The table lists the Fermi velocity, formation energy, density of states near the Fermi level and volume per atom of 6 crystals that contain rhodium, calculated with rSCAN in GPAW.

```json
[
  {"crystal": "Cu2Rh", "structure": "CdI2 type", "mean Fermi velocity (×10⁵ m/s)": 3.77, "formation energy (eV/atom)": 0.038, "DOS within 0.2 eV of the Fermi level (states/eV per atom)": 0.8, "volume per atom (Å³)": 12.53},
  {"crystal": "NiRh2Sn", "structure": "Heusler", "mean Fermi velocity (×10⁵ m/s)": 1.84, "formation energy (eV/atom)": -0.263, "DOS within 0.2 eV of the Fermi level (states/eV per atom)": 1.2, "volume per atom (Å³)": 14.56},
  {"crystal": "CuRh2Sn", "structure": "Heusler", "mean Fermi velocity (×10⁵ m/s)": 5.46, "formation energy (eV/atom)": -0.368, "DOS within 0.2 eV of the Fermi level (states/eV per atom)": 0.4, "volume per atom (Å³)": 14.69},
  {"crystal": "RhSn2", "structure": "fluorite", "mean Fermi velocity (×10⁵ m/s)": 8.83, "formation energy (eV/atom)": -0.389, "DOS within 0.2 eV of the Fermi level (states/eV per atom)": 0.4, "volume per atom (Å³)": 21.38},
  {"crystal": "In2Rh", "structure": "antifluorite", "mean Fermi velocity (×10⁵ m/s)": 8.90, "formation energy (eV/atom)": -0.402, "DOS within 0.2 eV of the Fermi level (states/eV per atom)": 0.5, "volume per atom (Å³)": 21.06},
  {"crystal": "Rh2P", "structure": "antifluorite", "mean Fermi velocity (×10⁵ m/s)": 8.73, "formation energy (eV/atom)": -0.790, "DOS within 0.2 eV of the Fermi level (states/eV per atom)": 0.3, "volume per atom (Å³)": 14.10}
]
```

The Fermi velocity mostly decreases as the formation energy increases, with some exceptions. Cu2Rh is an exception to this: its formation energy is higher than that of NiRh2Sn (0.038 eV/atom against -0.263 eV/atom), yet its Fermi velocity is higher (3.77 ×10⁵ m/s against 1.84 ×10⁵ m/s). The formation energy ranges from -0.790 eV/atom for Rh2P to 0.038 eV/atom for Cu2Rh.